### Calculated values of electron affinity, band gap and ionisation energy for films with (11-20) faces

We calculate the electron affinity, band gap and ionisation energy of 6 films with (11-20) faces with HSEsol in VASP 6.6.1, and the table below gives the results. These calculations start from structures that we relax beforehand with PBE.

```
crystal         crystal structure                    film  electron affinity (eV)  band gap (eV)  ionisation energy (eV)
HgCdSe2(11-20)               P3m1                   6.6 Å                    4.26            2.1                    6.33
LaCuO2(11-20)                   –  8 Å, La at the surface                    1.36            3.6                    4.92
Pb2TeSe(11-20)               R-3m                   9.0 Å                    3.73            1.5                    5.25
GaInSb2(11-20)               P3m1                   9.1 Å                    3.76            1.4                    5.20
Cd2SeS(11-20)                P3m1                   4.3 Å                    3.56            3.1                    6.70
CsNaF2(11-20)                R-3m                   5.7 Å                    0.96            5.6                    6.55
```

Of all entries, HgCdSe2(11-20) shows the largest electron affinity (4.26 eV) and CsNaF2(11-20) the smallest electron affinity (0.96 eV). As a tendency, the table pairs a larger electron affinity with a smaller band gap. HgCdSe2(11-20) and Pb2TeSe(11-20) go against this tendency: HgCdSe2(11-20) has the larger electron affinity (4.26 eV against 3.73 eV), yet its band gap is larger, 2.1 eV against 1.5 eV.